Calculated surface energy, ionisation energy and band gap for films that contain tungsten

Each row of the table is one of 6 films that contain tungsten. The columns hold surface energy, ionisation energy and band gap, and these were computed in the unnamed plane-wave code with r2SCAN.

| crystal | crystal structure | film | surface energy (J/m²) | ionisation energy (eV) | band gap (eV) |
|---|---|---|---|---|---|
| NiWO4(010) | P2/c | 16.9 Å | 1.1 | 7.9 | 1.788 |
| WSiO4(110) | I4_1md | 4.3 Å | 1.0 | 6.0 | 0.901 |
| WO3(100) | P4/ncc | 10.5 Å | 0.9 | 9.0 | 1.837 |
| TiWO5(100) | Pmn2_1 | 5.7 Å | 0.7 | 7.2 | 1.983 |
| MgWO4(010) | P2/c | 5.8 Å | 0.6 | 7.5 | 4.427 |
| WPbO4(001) | I4_1/a | 11.9 Å | 0.3 | 7.4 | 3.566 |

For most crystals here, the surface energy and the band gap change in opposite directions. A higher surface energy usually comes with a smaller band gap. Not every pair fits. Compare NiWO4(010) (surface energy 1.1 J/m², band gap 1.788 eV) with WSiO4(110) (surface energy 1.0 J/m², band gap 0.901 eV). The surface energy is higher for NiWO4(010), and yet the band gap is larger. The largest band gap in this set belongs to MgWO4(010), and the smallest band gap belongs to WSiO4(110). Their values are 4.427 eV and 0.901 eV.